We calculated mean nearest-neighbour distance, formation energy, maximum zone-centre phonon frequency without LO shift and density for 11 crystals that contain germanium with SevenNet-0, using SevenNet 0.13.0, and put the results in the table below.

```
crystal           structure  mean nearest-neighbour distance (Å)  formation energy (eV/atom)  max. phonon at Γ, no LO shift (cm⁻¹)  density (g/cm³)
Si5Ge2C5                 Cm                                 1.84                       0.404                               1236.63              3.3
CdGeN2               P2_1/c                                 1.97                       0.069                                691.04              6.1
ZrGeO4                P-4m2                                 1.98                      -2.253                                674.22              5.7
TiGeO3     cubic perovskite                                 2.10                      -1.967                                530.80              4.8
Hf6GeSnC6               R3m                                 2.20                      -0.124                                588.48              9.2
CoPtSiGe                 Pm                                 2.35                      -0.537                                368.54             10.5
NiRuSiGe                 Pm                                 2.40                      -0.441                                345.03              7.9
Mn3ZnGe2             P6/mmm                                 2.48                      -0.029                                301.42              7.0
Si3Ge5Sn2              Imm2                                 2.48                       0.027                                337.00              4.6
RuGe              CsCl type                                 2.65                      -0.219                                 75.44             10.1
Rh6GePb               P-6m2                                 2.75                      -0.071                                203.06             12.1
```

- Of all the crystals listed, Rh6GePb comes out with the largest mean nearest-neighbour distance, 2.75 Å, while Si5Ge2C5 has the smallest, 1.84 Å.
- Maximum zone-centre phonon frequency without LO shift and mean nearest-neighbour distance mostly pull in opposite directions in this table.
- Hf6GeSnC6 and TiGeO3 don't follow the trend. The maximum zone-centre phonon frequency without LO shift of Hf6GeSnC6 is 588.48 cm⁻¹, that of TiGeO3 530.80 cm⁻¹, yet Hf6GeSnC6 has the larger mean nearest-neighbour distance: 2.20 Å against 2.10 Å.

Not all of these crystals are known to be makeable. Some exist only on paper, and calculations like these don't settle the question.